## Computed band gap, density and lattice parameter a of selected crystals of space group Pmm2 that contain arsenic

The table below lists the band gap, density and lattice parameter a of 15 crystals of space group Pmm2 that contain arsenic, calculated with PBE in SIESTA.

| crystal | band gap (eV) | density (g/cm³) | a (Å) |
|---|---|---|---|
| AlIn7As8 | 0.00 | 5.077 | 4.355 |
| In4As3P | 0.00 | 5.097 | 4.352 |
| InBAsP | 0.00 | 4.851 | 3.661 |
| TaNb2VAs2P2 | 0.00 | 7.988 | 3.352 |
| AlSbAsP | 0.00 | 3.963 | 3.998 |
| In4SbAs2P | 0.00 | 5.156 | 4.424 |
| RbCdHg3As3 | 0.00 | 7.917 | 4.940 |
| Al2In2Sb3As | 0.19 | 4.738 | 4.474 |
| AlGaSbAs | 0.20 | 4.474 | 4.259 |
| BaPbAsI | 0.21 | 4.457 | 4.502 |
| LaAlAsP | 0.36 | 3.875 | 4.218 |
| Al6Sb3AsP2 | 0.46 | 3.532 | 4.192 |
| Ga3AlAs4 | 0.56 | 4.629 | 4.083 |
| Al2SbAs | 0.72 | 3.839 | 4.252 |
| Ga4AsP3 | 1.15 | 4.231 | 3.956 |

The mean band gap is 0.64 eV among the 3 crystals that contain gallium and 0.16 eV among the remainder. There is a general tendency for the density to fall as the band gap rises: a larger band gap mostly goes with a lower density. Compare Al2In2Sb3As with AlSbAsP: Al2In2Sb3As has the larger band gap (0.19 eV against 0.00 eV) but the higher density (4.738 g/cm³ against 3.963 g/cm³). Volumes calculated with PBE are generally slightly larger than measured values, which leads to densities that are slightly too low. Some of the crystals considered here are hypothetical, and calculations of this sort do not reveal which of them could be made.